Here I collect 6 crystals of 5 elements and give their mean nearest-neighbour distance and band gap, each calculated with r2SCAN-L using VASP 6.6.1.

| crystal | mean nearest-neighbour distance (Å) | band gap (eV) |
|---|---|---|
| CdCuAgGeTe4 (I-4) | 2.65 | 0.00 |
| Cu2AgC3S3N3 (Cm) | 1.50 | 2.22 |
| CdCuAgSnSe4 (I-4) | 2.50 | 0.00 |
| GaInAg2TeSe3 (P1) | 2.54 | 0.47 |
| CuAg2C3S3N3 (Cm) | 1.52 | 2.18 |
| ZnAlCdAgS4 (I-4) | 2.34 | 1.86 |

The mean nearest-neighbour distance ranges from 1.50 Å for Cu2AgC3S3N3 to 2.65 Å for CdCuAgGeTe4. As a tendency, the mean nearest-neighbour distance falls as the band gap rises in this table. Compare GaInAg2TeSe3 with CdCuAgSnSe4. Although GaInAg2TeSe3 has the larger band gap, 0.47 eV against 0.00 eV, its mean nearest-neighbour distance of 2.54 Å is larger than that of CdCuAgSnSe4, 2.50 Å.